**The change in volume per atom and distance to the site's neighbours of point defects in crystals that contain potassium**

For 9 point defects in crystals that contain potassium, the change in volume per atom and distance to the site's neighbours given below were calculated with PBEsol using the unnamed code.

```
crystal    crystal structure                                                               defect  change in volume (%)  mean distance to neighbours (Å)
KHgAs               P6_3/mmc                                                             12.5% Sn                  2.88                             2.71
KLaMoO4               P4/nmm                                           In-doped, cell of 28 atoms                  2.73                             2.23
KPH2O4                  Fdd2                                           Si-doped, cell of 32 atoms                  2.63                             1.64
KNi2Se2               I4/mmm                                           Mn-doped, cell of 25 atoms                  1.20                             2.40
K2TaNbO6                  Pm                                           Hf-doped, cell of 40 atoms                  1.17                             2.07
KNaMg2F6              P4/mmm                                           Rb-doped, cell of 40 atoms                  0.67                             2.85
K3I2Cl                 P-3m1                                           Te-doped, cell of 24 atoms                 -0.07                             3.49
KLiTaNbO6                 R3                                           Sr-doped, cell of 40 atoms                 -0.78                             2.75
KBi2                I4_1/amd  Sr-doped, +3.6% biaxial strain in the (001) plane, cell of 24 atoms                 -0.96                             3.98
```

The change in volume per atom is largest for KHgAs with 12.5% Sn, with 2.88 %, and smallest for Sr-doped KBi2, with -0.96 %. Where the distance to the site's neighbours is larger, the change in volume per atom is usually smaller. KHgAs with 12.5% Sn has a larger distance to the site's neighbours than Hf-doped K2TaNbO6 (2.71 Å against 2.07 Å), yet its change in volume per atom is larger, at 2.88 % against 1.17 %.